### Computed gap between filled and empty levels and maximum atomic spin moment for a set of point defects in crystals that contain oxygen

With VASP, the gap between filled and empty levels and maximum atomic spin moment were computed at the r2SCAN+D3(BJ) level for 14 point defects in crystals that contain oxygen, which are collected in the following table. The geometries are those obtained from an earlier relaxation with r2SCAN.

| crystal | crystal structure | defect | gap between filled and empty levels (eV) | max. spin moment of an atom (μB) |
|---|---|---|---|---|
| K2PO3F | Pnma | K vacancy (7-fold site), cell of 27 atoms | 0.000 | 0.10 |
| Mg3ZnO4 | Cmmm | Zn vacancy, cell of 31 atoms | 0.000 | 0.20 |
| ZnI2O6 | P2_1 | 12.5% Si | 0.317 | 0.23 |
| Li2O | Pnma | 6.25% P | 0.941 | 0.33 |
| BeO | wurtzite | P-doped, cell of 72 atoms | 0.000 | 0.34 |
| Mg4SiGeO8 | P3m1 | Mg vacancy (site 1 of 2), cell of 27 atoms | 0.000 | 0.36 |
| Na2MgC2O6 | R-3 | Hg-doped, cell of 44 atoms | 0.617 | 0.42 |
| CaSeO4 | I4_1/a | Se vacancy, cell of 23 atoms | 0.886 | 0.49 |
| Al2O3 | R3m | Al vacancy (5-fold site), cell of 34 atoms | 0.000 | 0.52 |
| Rb2Al2As2O7 | Imm2 | 14.3% N | 1.449 | 0.57 |
| MgO | rock salt | Cu-doped, cell of 32 atoms | 0.000 | 0.64 |
| Al4GeO8 | C2/m | Al vacancy (4-fold site), cell of 25 atoms | 0.595 | 0.68 |
| MgSiAs2O8 | Amm2 | As vacancy (site 1 of 2), cell of 23 atoms | 0.000 | 0.81 |
| SiO2 | Fddd | Si vacancy, cell of 35 atoms | 0.711 | 0.86 |

The largest maximum atomic spin moment in the table is found for the Si vacancy in SiO2 (0.86 μB), the smallest for the K vacancy in K2PO3F (0.10 μB). From these values, no systematic dependence of the maximum atomic spin moment on the gap between filled and empty levels can be identified. Of the crystals listed, 3 contain silicon. Their mean maximum atomic spin moment is 0.68 μB, against 0.41 μB for the remaining entries.